**Calculated effective hole mass, formation energy and maximum zone-centre phonon frequency without LO shift for crystals of space group P3m1**

This table holds effective hole mass, formation energy and maximum zone-centre phonon frequency without LO shift for 11 crystals of space group P3m1. The values come from PBEsol calculations run in the unnamed code.

| crystal | hole mass (mₑ) | formation energy (eV/atom) | max. phonon at Γ, no LO shift (cm⁻¹) |
|---|---|---|---|
| Cd4Pb2SeS5 | 1.181 | −0.51 | 292.80 |
| Zn3PbS4 | 0.592 | −0.65 | 333.99 |
| MgZnCd2S4 | 0.476 | −0.86 | 367.02 |
| Zn6SeS5 | 0.411 | −0.79 | 335.92 |
| CuAgBr2 | 0.394 | −0.33 | 174.91 |
| Mg2ZnCdTe4 | 0.301 | −0.59 | 277.32 |
| Zn3CdSe2S2 | 0.288 | −0.69 | 330.86 |
| Al6SbAs5 | 0.278 | −0.36 | 381.17 |
| Al2InAsP2 | 0.248 | −0.40 | 428.29 |
| Al3SbAs2 | 0.227 | −0.30 | 367.23 |
| NaSbTe2 | 0.128 | −0.27 | 181.33 |

- Of all entries, Cd4Pb2SeS5 has the largest effective hole mass (1.181 mₑ) and NaSbTe2 the smallest effective hole mass (0.128 mₑ).
- The formation energy and the effective hole mass tend to move in opposite directions: a higher formation energy usually comes with a smaller effective hole mass.
- Cd4Pb2SeS5 and Zn6SeS5 go against this. The formation energy is −0.51 eV/atom for Cd4Pb2SeS5 and −0.79 eV/atom for Zn6SeS5, while the effective hole mass is 1.181 mₑ for Cd4Pb2SeS5 and 0.411 mₑ for Zn6SeS5, so Cd4Pb2SeS5 has the larger effective hole mass despite its higher formation energy.
- Of the crystals in the table, 5 contain sulfur. Their mean effective hole mass is 0.590 mₑ, and that of the others is 0.263 mₑ.